Crystals of space group I4/mmm: minimum optical phonon frequency, formation energy and maximum zone-centre phonon frequency without LO shift

Below you'll find minimum optical phonon frequency, formation energy and maximum zone-centre phonon frequency without LO shift for 8 crystals of space group I4/mmm. These are calculated values. I used MACE with MACE-MPA-0.

| crystal | min. optical phonon at Γ (cm⁻¹) | formation energy (eV/atom) | max. phonon at Γ, no LO shift (cm⁻¹) |
|---|---|---|---|
| Ca3Ru2O7 | -119 | -2.047 | 677.3 |
| Zr3GeO8 | -376 | -2.869 | 640.2 |
| Hf2VN3 | 97 | -1.558 | 595.5 |
| FeNi2Pd | 160 | -0.044 | 229.1 |
| Fe12PdPt3 | 76 | -0.040 | 221.5 |
| KFe2Sb2 | 72 | -0.047 | 190.7 |
| BaWSb2 | -83 | -0.121 | 155.1 |
| InAuSn | 21 | -0.096 | 138.3 |

If you sort by formation energy, the minimum optical phonon frequency mostly rises along with it. A higher formation energy tends to mean a higher minimum optical phonon frequency. The trend breaks for KFe2Sb2 and Hf2VN3. Their formation energies are -0.047 eV/atom and -1.558 eV/atom, their minimum optical phonon frequencies 72 cm⁻¹ and 97 cm⁻¹. So KFe2Sb2 has the higher formation energy but a lower minimum optical phonon frequency. About the phonon table: negative frequencies there are really imaginary frequencies. They show that this form of the structure is not stable.